Each of the 20 iridium-doped crystals in the table has its gap between filled and empty levels and maximum atomic spin moment from a calculation with r2SCAN, run in the unnamed plane-wave code.

| crystal | crystal structure | defect | gap between filled and empty levels (eV) | max. spin moment of an atom (μB) |
|---|---|---|---|---|
| BaNi2As2O8 | R-3 | Ir-doped, cell of 52 atoms | 1.040 | 1.7 |
| ZrO2 | P4_2/nmc | Ir-doped, cell of 48 atoms | 0.929 | 0.6 |
| KNbO3 | R3m | Ir-doped, cell of 45 atoms | 0.000 | 0.8 |
| Ba2LaRuO6 | P-1 | Ir-doped, cell of 40 atoms | 0.092 | 1.8 |
| Si | Cmcm | Ir-doped, cell of 60 atoms | 0.190 | 0.1 |
| La2MgCoO6 | R-3 | Ir-doped, cell of 40 atoms | 0.000 | 1.0 |
| ZnTe | zinc blende | Ir-doped, cell of 32 atoms | 0.505 | 1.4 |
| RuSi | P2_13 | Ir-doped, cell of 32 atoms | 0.000 | 0.1 |
| SnS | Pnma | Ir-doped, cell of 32 atoms | 0.536 | 0.5 |
| CdS | zinc blende | Ir-doped, cell of 32 atoms | 0.630 | 1.6 |
| HfO2 | P4_2/nmc | Ir-doped, cell of 24 atoms | 0.966 | 0.6 |
| LiLa2FeO6 | R-3 | Ir-doped, cell of 40 atoms | 0.000 | 2.4 |
| SnS2 | Fd-3m | Ir-doped, cell of 24 atoms | 0.020 | 0.3 |
| LiNbO3 | R3c | Ir-doped, cell of 40 atoms | 0.000 | 0.9 |
| Si3N4 | P6_3/m | Ir-doped, cell of 42 atoms | 0.749 | 0.4 |
| SrTiO3 | cubic perovskite | Ir-doped, cell of 40 atoms | 0.000 | 0.5 |
| TaNO | C2/m | Ir-doped, cell of 36 atoms | 0.642 | 0.7 |
| SnO2 | P4_2/mnm | Ir-doped, cell of 24 atoms | 0.443 | 0.6 |
| SiO2 | P3_221 | Ir-doped, cell of 27 atoms | 0.838 | 0.5 |
| ZnS | wurtzite | Ir-doped, cell of 36 atoms | 1.067 | 1.6 |

The 3 crystals that contain lanthanum have a mean maximum atomic spin moment of 1.7 μB, the others one of 0.8 μB. For these crystals, the gap between filled and empty levels and the maximum atomic spin moment appear unrelated.